## How crystals of space group I4/mmm compare in electron–phonon coupling constant, electron mean free path at 300 K, basal-plane phonon-limited resistivity at 300 K and elastic constant C12

What follows are the calculated electron–phonon coupling constant, electron mean free path at 300 K, basal-plane phonon-limited resistivity at 300 K and elastic constant C12 of 7 crystals of space group I4/mmm. The method was PBEsol, and the program was the unnamed code.

| crystal | electron–phonon coupling λ | electron mean free path at 300 K (nm) | basal-plane phonon-limited resistivity at 300 K (μΩ cm) | C12 (GPa) |
|---|---|---|---|---|
| InCuPd2 | 0.1 | 33.55 | 4.5 | 131 |
| V2Ga | 0.4 | 3.74 | 20.6 | 161 |
| V2Al | 0.4 | 3.93 | 20.4 | 136 |
| ScAu2 | 0.2 | 17.27 | 9.1 | 131 |
| HfTi2C3 | 0.2 | 18.89 | 21.6 | 151 |
| Zr3HfN4 | 0.7 | 6.12 | 11.2 | 114 |
| ZrHf2TiN4 | 0.9 | 3.93 | 18.1 | 117 |

There is a clear tendency here. The basal-plane phonon-limited resistivity at 300 K is usually higher when the elastic constant C12 is higher. Compare InCuPd2 with Zr3HfN4. The elastic constant C12 is 131 GPa for InCuPd2 and 114 GPa for Zr3HfN4. The basal-plane phonon-limited resistivity at 300 K is 4.5 μΩ cm for InCuPd2 and 11.2 μΩ cm for Zr3HfN4. So InCuPd2 has the higher elastic constant C12 but the lower basal-plane phonon-limited resistivity at 300 K.